Calculations with PET-MAD-S 1.6+D3(BJ) in UPET supplied the mean nearest-neighbour distance and surface energy shown for the 19 films with (010) faces in this table.

| crystal | crystal structure | film | mean nearest-neighbour distance (Å) | surface energy (J/m²) |
|---|---|---|---|---|
| CaC2(010) | C2/c | 6.1 Å | 1.6605 | 1.10 |
| Li5AlO4(010) | Pmmn | 12.8 Å | 1.8173 | 1.42 |
| Al2GaInN4(010) | Cm | 4.9 Å | 1.8643 | 2.21 |
| ZrHfO4(010) | P2_1/m | 3.4 Å | 1.9661 | 1.35 |
| Li3Zn2SbO6(010) | C2/m | 13.4 Å | 2.0079 | 1.40 |
| Ba2LaNbO6(010) | C2/m | 12.3 Å | 2.1540 | 1.30 |
| Zn3SeS2(010) | Imm2 | 11.6 Å | 2.3048 | 0.71 |
| Al2In2BAs5(010) | Cm | 6.0 Å | 2.3259 | 0.83 |
| AlGa5P6(010) | Cm | 11.5 Å | 2.3283 | 1.03 |
| Zn4TeSeS2(010) | Cm | 8.1 Å | 2.3360 | 0.55 |
| SrF2(010) | Pnma | 7.5 Å | 2.3844 | 0.81 |
| ZnCdSeS(010) | Pmc2_1 | 21.1 Å | 2.4098 | 0.56 |
| Al5SbAs3P(010) | Imm2 | 8.2 Å | 2.4278 | 0.92 |
| AlIn2As2P(010) | Cm | 8.3 Å | 2.4409 | 0.82 |
| ZrHfSe4(010) | P2_1/m | 5.9 Å | 2.6219 | 1.17 |
| CdHg4TeSe4(010) | Imm2 | 6.7 Å | 2.6404 | 0.36 |
| In3Sb2P(010) | Imm2 | 6.7 Å | 2.6542 | 0.62 |
| PdPtTe4(010) | P2_1/c | 13.5 Å | 2.7129 | 0.40 |
| ZnCdSb3I(010) | Cc | 10.0 Å | 2.7339 | 0.71 |

On the whole, the mean nearest-neighbour distance runs against the surface energy. Where the surface energy is higher, the mean nearest-neighbour distance is usually smaller. Among the crystals that break the pattern are ZrHfSe4(010) and Zn3SeS2(010), where a higher surface energy for ZrHfSe4(010) (1.17 J/m² against 0.71 J/m²) goes with a larger mean nearest-neighbour distance (2.6219 Å against 2.3048 Å).

A similar exception holds for Li3Zn2SbO6(010) compared with CaC2(010): with 1.40 J/m² against 1.10 J/m², Li3Zn2SbO6(010) has the higher surface energy, but its mean nearest-neighbour distance is larger, at 2.0079 Å as opposed to 1.6605 Å for CaC2(010). The mean nearest-neighbour distance ranges from 1.6605 Å for CaC2(010) to 2.7339 Å for ZnCdSb3I(010).